Calculated with r2SCAN in the unnamed code: c-axis products of resistivity and mean free path of 10 crystals that contain cobalt. These calculations used structures already relaxed with PBEsol. Unlike the other columns, the mean atomic mass needs no calculation. The formula fixes it.

```
crystal   structure  mean atomic mass (u)  c-axis product of resistivity and mean free path (×10⁻¹⁶ Ω m²)
TiCoIr2        P4mm                   123                                                           15.22
TiAlCoPt       P4mm                    82                                                           35.16
CoPtO2         R-3m                    72                                                        37287.36
CoCu2Mo        P4mm                    70                                                           20.91
CoNiCuMo      I-4m2                    69                                                           34.97
CoAs      NiAs type                    67                                                            9.81
TiAlCoRh       P4mm                    59                                                           43.58
TiCoCu2        P4mm                    58                                                           52.07
CoRuSi2      P4/mmm                    54                                                           30.91
CoNiSi2      P4/mmm                    43                                                           11.18
```

CoPtO2 has the largest c-axis product of resistivity and mean free path in the table, 37287.36 ×10⁻¹⁶ Ω m². CoAs has the smallest, 9.81 ×10⁻¹⁶ Ω m². Here the c-axis product of resistivity and mean free path varies without a clear connection to the mean atomic mass.